I used VASP 6.6.1 with PBEsol to calculate the maximum shift of a host atom and defect formation energy of 9 point defects in crystals that contain strontium, and the table lists the results.

\begin{tabular}{lrrrr}
\hline
crystal & crystal structure & defect & max. shift of a host atom (Å) & defect formation energy (eV) \\
\hline
SrZn2P2 & P-3m1 & Sr vacancy, cell of 29 atoms & 0.04 & 4.378 \\
Sr2TiNbO6 & P4/mmm & C interstitial, cell of 31 atoms & 0.82 & 4.337 \\
Sr3Te2Se & P-6m2 & Se vacancy, cell of 23 atoms & 0.04 & 4.571 \\
SrZrPd2Sb2 & R3m & Sb interstitial, cell of 25 atoms & 0.49 & 2.528 \\
Sr4Bi3 & I-43d & Bi interstitial, cell of 29 atoms & 0.41 & 2.676 \\
Sr2ZrHfO6 & C2/m & Li interstitial, cell of 31 atoms & 0.39 & 2.196 \\
SrCaTi2O6 & I-42m & Ti-on-Sr antisite, cell of 40 atoms & 0.44 & 3.749 \\
Sr6BiSbN2 & Fm-3m & Kr interstitial, cell of 31 atoms & 0.60 & 4.289 \\
SrAu5 & P6/mmm & Au vacancy (6-fold site), cell of 35 atoms & 0.16 & 0.649 \\
\hline
\end{tabular}

Crystals that contain oxygen, of which there are 3, average 0.55 Å in maximum shift of a host atom, while the others average 0.29 Å. I find no clear connection between the maximum shift of a host atom and the defect formation energy of these crystals. I treat the defects as neutral and give their energies for exchange of atoms with the pure elements.